This table holds calculated Fermi velocity and volume per atom for 9 crystals of space group R-3m. The calculations used PBEsol as implemented in Quantum ESPRESSO 7.5.

```
crystal	mean Fermi velocity (×10⁵ m/s)	volume per atom (Å³)
TaNbC2	7.45	10.98
CaHfAs2	6.41	22.00
ZnPbTe2	6.15	27.49
Ti2CN	6.13	9.59
HfNb	4.94	19.68
TiVN2	4.87	8.85
NiCu2Pt	4.30	12.23
TiSnN2	2.88	12.03
Sc	2.08	23.51
```

The volume per atom and the Fermi velocity show no consistent connection here. For TaNbC2 the Fermi velocity is 7.45 ×10⁵ m/s, the highest Fermi velocity listed. For Sc it is 2.08 ×10⁵ m/s, the lowest Fermi velocity listed.